## Computed formation energy, Young's modulus, mean nearest-neighbour distance and bulk modulus of crystals that contain antimony

For 6 crystals that contain antimony, formation energy, Young's modulus, mean nearest-neighbour distance and bulk modulus were calculated with PET-OMat-S in UPET. The table sums up what came out.

```
crystal                formation energy (eV/atom)  Young's modulus (GPa)  mean nearest-neighbour distance (Å)  bulk modulus (GPa)
Mn2CoAgSb2 (R3m)                             0.05                   83.3                                 2.55                  88
Ni4CuAgSb2 (Pm)                              0.00                   84.6                                 2.56                 121
In12BiSb2As3P6 (P1)                         -0.15                   61.7                                 2.63                  46
Sr4NbSbS8 (C2/m)                            -1.35                   51.6                                 2.64                  49
Al4InSb5 (Imm2)                             -0.13                   63.9                                 2.71                  45
MgAuSb (half-Heusler)                       -0.40                   45.2                                 2.83                  62
```

The formation energy is highest for Mn2CoAgSb2, at 0.05 eV/atom, and lowest for Sr4NbSbS8, at -1.35 eV/atom. Sorting by formation energy mostly sorts by Young's modulus as well: crystals with a higher formation energy generally show a higher Young's modulus. Mn2CoAgSb2 and Ni4CuAgSb2 are a case where it does not hold. Mn2CoAgSb2 has 0.05 eV/atom for formation energy and Ni4CuAgSb2 has 0.00 eV/atom, yet the Young's modulus of Mn2CoAgSb2 is lower, at 83.3 GPa against 84.6 GPa.

One caveat: not all of these crystals are known to be makeable, and calculations of this kind do not settle that. Some are paper-only.